Calculations with PBEsol in Quantum ESPRESSO provide the band gaps of 8 crystals that contain carbon, which are given in the table below. The calculations use structures that had previously been relaxed with rev-vdW-DF2. The mean atomic mass follows from the formula and is therefore not a calculated result.

| crystal | structure | band gap (eV) | mean atomic mass (u) |
|---|---|---|---|
| Si4SnPbC4 | P3m1 | 0.00 | 49 |
| WSiC2O8 | P3 | 0.00 | 30 |
| Si7GeC6 | R3m | 0.00 | 24 |
| Si3GeC2 | P3m1 | 0.00 | 30 |
| SiH5CBrN2Cl2 | Pmm2 | 1.16 | 19 |
| SiC | zinc blende | 1.25 | 20 |
| SiC | P-6m2 | 1.59 | 20 |
| SiC | wurtzite | 2.13 | 20 |

The band gap and the mean atomic mass tend to move in opposite directions: where the band gap is larger, the mean atomic mass is usually lower. Compare SiC (P-6m2) with SiH5CBrN2Cl2. The band gap is larger for SiC (P-6m2) (1.59 eV, against 1.16 eV), while the mean atomic mass of SiC (P-6m2) is higher (20 u, against 19 u).